Calculated net spin moment per atom, band gap on the k-point mesh and formation energy of crystals that contain oxygen

We calculated the net spin moment per atom, band gap on the k-point mesh and formation energy of 12 crystals that contain oxygen with PBE+U, using VASP, and collect the results in the table below. Gaps under 0.1 eV are given as zero. The mean atomic mass listed in the table is not a calculated quantity but follows directly from the chemical formula.

| crystal | structure | net moment per atom (μB) | mean atomic mass (u) | gap on the k-point mesh (eV) | formation energy (eV/atom) |
|---|---|---|---|---|---|
| Mg2Nb2NiO8 | C2/c | 0.15 | 32 | 3.3 | -2.806 |
| RbVSiO4 | Pna2_1 | 0.29 | 33 | 2.5 | -2.749 |
| Na3Fe2SbO6 | C2/m | 0.00 | 33 | 1.7 | -1.879 |
| NaVRhO4 | Pnma | 0.00 | 34 | 0.0 | -1.924 |
| Sr2YNi3O8 | P4/mmm | 0.21 | 41 | 0.0 | -2.134 |
| Ca2NiIrO6 | P2_1/c | 0.00 | 43 | 0.3 | -2.135 |
| La3VGa5O14 | P321 | 0.04 | 45 | 1.5 | -2.870 |
| NbFeAgO4 | P4_122 | 0.00 | 46 | 2.0 | -1.970 |
| GaCd4FeO7 | P6_3/mmc | 0.38 | 53 | 0.1 | -1.495 |
| Mn2TlO4 | Pnma | 1.00 | 54 | 0.3 | -1.686 |
| CsLaVO4 | P4/nmm | 0.00 | 55 | 2.0 | -2.900 |
| Sr3NiBiO6 | C2/c | 0.09 | 57 | 0.3 | -2.242 |

Across the crystals listed, the net spin moment per atom gives no reliable indication of the formation energy.

Calculations of this kind do not show whether all of these crystals can be made, and some of them exist only on paper.